The table below lists the volume per atom, Young's modulus and density of 13 crystals of three elements, all of which I calculated with PET-OMat-S in UPET 0.3.1.

| crystal | structure | volume per atom (Å³) | Young's modulus (GPa) | density (g/cm³) |
|---|---|---|---|---|
| Fe3GeC | Pm-3m | 10.32 | 287.56 | 8.1 |
| VCo2N3 | P-3m1 | 8.30 | 208.46 | 7.0 |
| Ni2CuPt | P-6m2 | 12.56 | 193.70 | 12.4 |
| MgZnO2 | R-3m | 9.93 | 190.58 | 5.1 |
| GeSn6C5 | Cm | 18.26 | 157.20 | 6.4 |
| Fe2Co3Pd3 | P-4m2 | 12.95 | 151.00 | 9.7 |
| Ga3As3N8 | Pm | 12.87 | 143.06 | 5.0 |
| FePd6Sb | P4/mmm | 15.66 | 135.11 | 10.8 |
| Al2SbP | Pmm2 | 25.10 | 87.92 | 3.4 |
| Ni2CuSb | Heusler | 13.36 | 72.98 | 9.4 |
| MnNi2Sb | Heusler | 13.85 | 68.22 | 8.8 |
| La3ZnTl2 | P-3m1 | 30.34 | 32.20 | 8.1 |
| BaSrSi | half-Heusler | 40.14 | 31.31 | 3.5 |

Crystals with a higher Young's modulus mostly have a smaller volume per atom, though this is a tendency and not a strict rule. For GeSn6C5 and Ni2CuSb, the relation is reversed. The Young's modulus of GeSn6C5 is higher (157.20 GPa against 72.98 GPa), but its volume per atom is larger (18.26 Å³ against 13.36 Å³). Likewise, Al2SbP has a higher Young's modulus than MnNi2Sb (87.92 GPa and 68.22 GPa), while the volume per atom I calculated for Al2SbP, 25.10 Å³, is larger than the 13.85 Å³ I got for MnNi2Sb.